## Crystals of space group I422: elastic constant C11, elastic constant C44, mean nearest-neighbour distance and minimum optical phonon frequency

Calculated elastic constant C11, elastic constant C44, mean nearest-neighbour distance and minimum optical phonon frequency for 9 crystals of space group I422 follow. Method: MACE-MPA-0, program: MACE 0.3.16.

```
crystal	C11 (GPa)	C44 (GPa)	mean nearest-neighbour distance (Å)	min. optical phonon at Γ (cm⁻¹)
LiIn4Cu	61.2	8	2.85	51
NiAuPb4	79.6	12	2.98	12
In4CuPd	101.5	17	2.82	64
Zr4CoAg	131.6	21	2.80	40
Zr4CoCu	142.5	23	2.73	70
Zr4CoAu	162.1	28	2.80	56
MnFeGe4	170.0	31	2.57	107
Al4CuRu	157.5	61	2.55	143
Cr4BC	662.5	215	2.14	-276
```

- At the top of the elastic constant C11 range is Cr4BC with 662.5 GPa. At the bottom is LiIn4Cu with 61.2 GPa.
- Elastic constant C11 and elastic constant C44 tend to rise together: where elastic constant C11 is higher, elastic constant C44 is usually higher.
- Zr4CoAu and Al4CuRu break the pattern. Elastic constant C11: 162.1 GPa for Zr4CoAu, 157.5 GPa for Al4CuRu. Elastic constant C44: 28 GPa for Zr4CoAu, 61 GPa for Al4CuRu, so the elastic constant C44 of Zr4CoAu is lower.
- The series Zr4CoCu 142.5 GPa, Zr4CoAg 131.6 GPa, Zr4CoAu 162.1 GPa shows no steady trend in elastic constant C11.

Phonon table: any negative frequency listed is an imaginary one and shows that this form of the structure is not stable.